Computed volume per atom and density across crystals that contain oxygen

For 18 crystals that contain oxygen, the volume per atom and density were calculated with PET-OMat-S using UPET 0.3.1. The results are given below. Unlike the other columns, the mean atomic mass follows directly from the formula.

```
crystal	structure	mean atomic mass (u)	volume per atom (Å³)	density (g/cm³)
KScHf2O6	Pmm2	53.7	14.0	6.360
K3TaBi2O9	P4/mmm	57.3	14.8	6.455
NaNbO3	P4mm	32.8	13.2	4.129
HfZnO3	R3c	58.4	11.9	8.166
TiO2	C2/c	26.6	17.0	2.594
Hf4Zn3SnO12	Im-3	61.0	12.2	8.311
BaSrMgWO6	F-43m	52.9	13.4	6.539
SrTiO3	R3m	36.7	12.4	4.930
Ti2NbMoO8	Pm	34.4	11.7	4.879
VGaPb2O6	P4/mmm	63.1	12.2	8.598
TiMoN2O2	C2/m	34.0	12.8	4.396
ScGaO3	R3c	32.5	11.0	4.910
SrCaTi2O6	P4/mmm	31.9	12.0	4.418
La3Al3N2O6	Cm	44.4	15.3	4.804
V2NiSnO8	C2/m	33.9	13.1	4.303
ZrSnPb2O6	I4mm	72.0	14.6	8.218
Ba2MnCoO5	P4/mmm	52.1	14.5	5.959
GeO2	I4/mmm	34.9	21.7	2.666
```

- The highest density in the table belongs to VGaPb2O6, at 8.598 g/cm³. The lowest density belongs to TiO2, at 2.594 g/cm³.
- Crystals with a higher mean atomic mass tend to have a higher density.
- GeO2 and ScGaO3 run against this tendency: GeO2 has the higher mean atomic mass (34.9 u against 32.5 u), yet its density is lower (2.666 g/cm³ against 4.910 g/cm³).
- Although the atoms of GeO2 are heavier on average than those of ScGaO3, GeO2 has the lower density. Its atoms take up more room, 21.7 Å³ against 11.0 Å³, and this accounts for the difference.
- Crystals that contain hafnium, 3 in number, average a density of 7.612 g/cm³. The rest average 5.187 g/cm³.